Here are 8 crystals of space group I4/mcm with their effective hole mass, density and mean nearest-neighbour distance. None of these numbers were measured. They come from PBE calculations run in CP2K 2026.2. With PBE, crystals usually end up slightly larger than in measurements. So the densities are slightly too low.

```
crystal  hole mass (mₑ)  density (g/cm³)  mean nearest-neighbour distance (Å)
SrZrO3            2.304             5.24                                 2.22
KInTe2            0.596             4.71                                 3.08
KBa4P3O           0.810             4.19                                 2.71
AlBiO3            1.390             8.46                                 2.04
SrHfO3            2.163             7.56                                 2.19
GaBiO3            1.540             8.91                                 2.10
LaAlO3            1.401             6.35                                 2.05
ScBiO3            0.986             7.45                                 2.16
```

As a rule, the density goes down as the mean nearest-neighbour distance goes up. It is a tendency, not a law. Not every crystal fits. SrHfO3 has a larger mean nearest-neighbour distance than LaAlO3, 2.19 Å against 2.05 Å. Yet its density is higher, 7.56 g/cm³ against 6.35 g/cm³.

3 crystals in the table contain bismuth. Their mean density is 8.27 g/cm³. For the rest, it is 5.61 g/cm³. The density ranges from 4.19 g/cm³ for KBa4P3O up to 8.91 g/cm³ for GaBiO3. By mean nearest-neighbour distance, SrZrO3 and SrHfO3 are almost twins, at 2.22 Å and 2.19 Å. By density they are not. It is 5.24 g/cm³ for SrZrO3 and 7.56 g/cm³ for SrHfO3.